For this exercise we calculated the minimum optical phonon frequency and density of 15 crystals of three elements with PET-OMAD-S, using UPET 0.3.1, and collected the results in the table.

```
crystal,min. optical phonon at Γ (cm⁻¹),density (g/cm³)
HfTaN (P31m),93.2,14.81
Cu3Au3Bi2 (Amm2),27.7,13.69
Hf3GaN2 (Immm),29.9,12.45
TaAl2Pt (I4/mmm),87.0,11.35
TaAl2W (P4/mmm),78.7,11.06
TiTaNb2 (Pmmm),86.8,10.00
AlGa2Bi3 (P-3m1),21.7,8.69
AlWO4 (Cmmm),193.7,7.66
Ag2Ge2O3 (R-3m),-144.1,6.84
ZrCo2Si2 (I4/mmm),171.1,6.70
MgReAs2 (R3m),54.1,6.43
Ga5SbN4 (I-4m2),19.9,6.11
Cu2AuCl3 (P3m1),-54.0,6.05
TiNbAl2 (Heusler),170.8,5.02
Al4SbAs3 (R3m),47.1,3.87
```

The minimum optical phonon frequency is highest for AlWO4, at 193.7 cm⁻¹, and lowest for Ag2Ge2O3, at -144.1 cm⁻¹. Knowing the minimum optical phonon frequency of a crystal here tells us little about its density. The phonon frequencies listed here include negative numbers. These should be read as imaginary frequencies, which mean that this form of the structure is not stable.